We have now calculated the electron affinity, ionisation energy and minimum direct gap for 8 films that contain nitrogen, using PBE+D3 in GPAW, and the results are collected in the table. For the geometry, we relied on structures relaxed earlier with PBEsol.

<table>
<tr><th>crystal</th><th>crystal structure</th><th>film</th><th>electron affinity (eV)</th><th>ionisation energy (eV)</th><th>minimum direct gap (eV)</th></tr>
<tr><td>Si2N2O(110)</td><td>Cmc2_1</td><td>9.4 Å</td><td>3.0</td><td>6.68</td><td>3.9</td></tr>
<tr><td>AlN(10-10)</td><td>wurtzite</td><td>13.5 Å</td><td>2.9</td><td>5.66</td><td>2.9</td></tr>
<tr><td>AlGaPN(010)</td><td>Cm</td><td>3.5 Å</td><td>3.1</td><td>5.79</td><td>2.9</td></tr>
<tr><td>GaAlN2(100)</td><td>Pmn2_1</td><td>9.4 Å</td><td>3.4</td><td>5.87</td><td>2.5</td></tr>
<tr><td>Si3N4(0001)</td><td>P6_3/m</td><td>4.4 Å</td><td>4.4</td><td>5.66</td><td>1.4</td></tr>
<tr><td>MgGeN2(11-20)</td><td>P3m1</td><td>6.4 Å</td><td>3.9</td><td>5.04</td><td>1.1</td></tr>
<tr><td>ZnSiN2(11-20)</td><td>P3m1</td><td>9.1 Å</td><td>4.0</td><td>5.11</td><td>1.1</td></tr>
<tr><td>GaInN2(010)</td><td>Pmc2_1</td><td>17.5 Å</td><td>4.6</td><td>5.12</td><td>0.5</td></tr>
</table>

Where the minimum direct gap is larger, the electron affinity is usually smaller. A case that breaks the pattern is Si3N4(0001) next to MgGeN2(11-20). Its minimum direct gap is larger, 1.4 eV compared with 1.1 eV, and still its electron affinity is larger, 4.4 eV compared with 3.9 eV. If we take only the 3 crystals that contain aluminium, their mean minimum direct gap is 2.8 eV, while the rest of the table averages 1.6 eV. The minimum direct gap is largest for Si2N2O(110) and smallest for GaInN2(010), with values of 3.9 eV and 0.5 eV.